Crystals of space group I4/mmm that contain nitrogen, calculated volume per atom, formation energy and density of states near the Fermi level

Values of volume per atom, formation energy and density of states near the Fermi level for 8 crystals of space group I4/mmm that contain nitrogen are given below. They were calculated with Quantum ESPRESSO 7.5 at the PBE level. The mean atomic mass needs no calculation. It is fixed by the formula.

```
crystal     mean atomic mass (u)  volume per atom (Å³)  formation energy (eV/atom)  DOS within 0.2 eV of the Fermi level (states/eV per atom)
Zr2HfN3                     67.2                 11.99                     -1.7547                                                      0.318
HfTi2N3                     52.7                 10.45                     -1.7218                                                      0.373
Zr2HfTi2N5                  52.7                 11.17                     -1.7034                                                      0.413
ZrTi4N5                     35.3                 10.19                     -1.7008                                                      0.429
Hf4N3                      108.0                 13.39                     -1.4900                                                      0.448
Zr2VN3                      45.9                 11.32                     -1.4402                                                      0.518
HfTi2CN2                    52.4                 10.68                     -1.4293                                                      0.383
ZrV2N3                      39.2                 10.13                     -1.1569                                                      0.678
```

The volume per atom ranges from 10.13 Å³ for ZrV2N3 to 13.39 Å³ for Hf4N3. Crystals with a higher mean atomic mass mostly have a larger volume per atom as well. The tendency does not hold for HfTi2N3 and Zr2VN3. Here HfTi2N3 has the higher mean atomic mass, 52.7 u against 45.9 u, but a smaller volume per atom, 10.45 Å³ against 11.32 Å³. The 4 crystals that contain titanium have a mean volume per atom of 10.62 Å³. The others have a mean of 11.71 Å³.